### Calculated formation energy and lattice parameter a for crystals with the cubic Laves structure that contain lead

This table covers 6 crystals with the cubic Laves structure that contain lead. For each, the formation energy and lattice parameter a were computed with PBE. GPAW 26.7.0 was used.

```
crystal  formation energy (eV/atom)  a (Å)
In2Pb                          0.06  8.893
Hg2Pb                          0.08  8.710
Ga2Pb                          0.03  8.256
Au2Pb                         -0.08  8.134
Li2Pb                         -0.16  7.988
Zn2Pb                          0.11  7.945
```

Between lattice parameter a and formation energy, no clear connection appears in this table. At the top of the range in lattice parameter a stands In2Pb, with 8.893 Å. At the bottom stands Zn2Pb, with 7.945 Å.